**Computed mean nearest-neighbour distance and minimum optical phonon frequency of crystals that contain barium**

The table below lists the mean nearest-neighbour distance and minimum optical phonon frequency of 8 crystals that contain barium. All values were calculated with SevenNet-l3i5 in SevenNet.

```
crystal     structure  mean nearest-neighbour distance (Å)  min. optical phonon at Γ (cm⁻¹)
Ba2ZrNbO6      P4/mmm                               2.2557                            72.95
Ba2Sc2As2C      P-6m2                               2.7307                            43.41
BaAl4Si3       P4/mmm                               2.6830                            39.34
Ba2ScTaO6        Pmm2                               2.1730                          −100.64
BaSrRh2O6      P4/mmm                               2.1765                          −181.11
BaAl2SnO6      P4/mmm                               2.0420                          −216.07
BaLiScTeO6      F-43m                               2.1210                          −304.15
BaCaRuBO6       F-43m                               1.9830                          −693.87
```

As a rule, crystals with a larger mean nearest-neighbour distance also have a higher minimum optical phonon frequency, though the tendency is not strict. One exception is Ba2Sc2As2C. Its mean nearest-neighbour distance is larger than that of Ba2ZrNbO6 (2.7307 Å against 2.2557 Å), yet its minimum optical phonon frequency is lower (43.41 cm⁻¹ against 72.95 cm⁻¹).

The frequencies in this table follow the common convention that imaginary values are printed with a minus sign. Whenever one appears, the structure it belongs to is not stable in this form.